## Calculated maximum atomic spin moment, outward shift of the neighbours and maximum shift of a host atom across point defects in crystals that contain nickel

We run the unnamed code with r2SCAN on 11 point defects in crystals that contain nickel and report their calculated maximum atomic spin moment, outward shift of the neighbours and maximum shift of a host atom in the table.

```
crystal,crystal structure,defect,max. spin moment of an atom (μB),mean outward shift of neighbours (Å),max. shift of a host atom (Å)
LiNiP2O7,C2,"O vacancy (site 3 of 4), cell of 32 atoms",1.610,0.92,0.92
LaNiBi,half-Heusler,"Bi vacancy, cell of 23 atoms",0.037,0.23,0.23
MgNiO3,R-3,"Ni vacancy, cell of 39 atoms",0.694,0.16,0.22
Al6Co3NiRu2,Pmmm,"Al-on-Co antisite (site 1 of 2), cell of 24 atoms",0.950,0.13,0.14
Mn3Co2Ni7,P2/m,"Ni vacancy (site 4 of 5), cell of 23 atoms",3.618,-0.01,0.10
Mg6NiO8,Fm-3m,"Mg vacancy, cell of 29 atoms",0.291,0.08,0.09
Th2Ni17,P6_3/mmc,"Ni-on-Th antisite (18-fold site), cell of 38 atoms",1.049,-0.03,0.08
Ti2AlNi2P,R3m,"Ti vacancy (4-fold site), cell of 23 atoms",0.001,-0.02,0.06
Ni8Ge,I4/mmm,"Ni vacancy (next to 2 Ge and 10 Ni), cell of 26 atoms",0.623,-0.03,0.05
FeNi6Pt,Fm-3m,"Ni-on-Pt antisite, cell of 32 atoms",3.288,-0.04,0.04
FeCo8Ni3,P-31m,"Fe-on-Ni antisite (site 1 of 2), cell of 36 atoms",2.962,0.01,0.01
```

The maximum shift of a host atom reaches its maximum for the O vacancy in LiNiP2O7 (0.92 Å) and its minimum for the Fe-on-Ni antisite in FeCo8Ni3 (0.01 Å). Crystals with a larger outward shift of the neighbours mostly have a larger maximum shift of a host atom as well. One exception involves the Fe-on-Ni antisite in FeCo8Ni3 and the Ni-on-Th antisite in Th2Ni17. The outward shift of the neighbours of the Fe-on-Ni antisite in FeCo8Ni3 is larger (0.01 Å against -0.03 Å), but its maximum shift of a host atom is smaller (0.01 Å against 0.08 Å).